For 9 crystals of space group Cm, the table gives the effective hole mass, volume per atom and density. The calculations used r2SCAN as implemented in VASP.

```
crystal	hole mass (mₑ)	volume per atom (Å³)	density (g/cm³)
Si13Ge	0.2	20.280	2.6
Al5GaAs6	0.2	22.851	4.0
MgZnS2	0.6	21.052	3.0
GeC7	0.5	7.187	4.5
Cs4TeSe5	2.2	39.847	4.4
YSc3ZrHfO10	1.8	14.021	4.8
Al2GaInSb4	0.1	30.683	4.9
Al2GaAs3	0.2	22.833	4.2
NaLiTaNbSe6	0.8	34.401	3.8
```

The volume per atom ranges from 7.187 Å³ for GeC7 to 39.847 Å³ for Cs4TeSe5. Across the table, the effective hole mass does not predict the volume per atom in any clear way.